Crystals that contain gallium and their formation energy, density and volume per atom

This page gathers formation energy, density and volume per atom for 14 crystals that contain gallium. None of these numbers are measured. They come from PBEsol calculations run in VASP.

| crystal | structure | formation energy (eV/atom) | density (g/cm³) | volume per atom (Å³) |
|---|---|---|---|---|
| Al7GaN8 | Pmm2 | -1.3872 | 3.632 | 10.592 |
| TaGaCu4O8 | I-4m2 | -1.2775 | 6.578 | 11.410 |
| Y2Sc5GaN8 | C222 | -1.7019 | 5.108 | 11.874 |
| Ga3Co2 | P-4c2 | -0.1797 | 8.214 | 13.223 |
| GaAu2BiO4 | P-3m1 | -0.8356 | 10.583 | 14.447 |
| Al3GaP2N2 | P3m1 | -0.5597 | 3.289 | 15.184 |
| Ga2PN | Pmn2_1 | -0.2985 | 5.013 | 15.273 |
| Ta3Nb3Ga2 | Pmm2 | -0.1571 | 11.851 | 16.831 |
| Ga2InBiN2 | P3m1 | -0.0572 | 7.481 | 18.173 |
| Ga3InAs2P2 | Pm | -0.2823 | 4.922 | 22.594 |
| Zn4AlGaAg2Se8 | Amm2 | -0.5721 | 5.373 | 23.288 |
| GaInBiAs | P-4m2 | -0.0362 | 6.518 | 29.836 |
| AlGa3InSb5 | Pm | -0.0889 | 5.316 | 29.980 |
| Al3GaIn2Sb6 | Cm | -0.0897 | 4.982 | 30.857 |

If you compare pairs of crystals, the one with the larger volume per atom mostly also has the higher formation energy. The tendency does not hold for Zn4AlGaAg2Se8 and Ga3Co2. The volume per atom of Zn4AlGaAg2Se8 is 23.288 Å³ and that of Ga3Co2 is 13.223 Å³, but the formation energy of Zn4AlGaAg2Se8 (-0.5721 eV/atom) is lower than that of Ga3Co2 (-0.1797 eV/atom).

Likewise, Ga3InAs2P2 and Ta3Nb3Ga2 do not follow the pattern. Although the volume per atom of Ga3InAs2P2 (22.594 Å³) is larger than that of Ta3Nb3Ga2 (16.831 Å³), the formation energy of Ga3InAs2P2 (-0.2823 eV/atom) is lower than that of Ta3Nb3Ga2 (-0.1571 eV/atom). The mean formation energy is -0.1109 eV/atom for the 5 crystals that contain indium and -0.7744 eV/atom for all others. The formation energy ranges from -1.7019 eV/atom for Y2Sc5GaN8 up to -0.0362 eV/atom for GaInBiAs.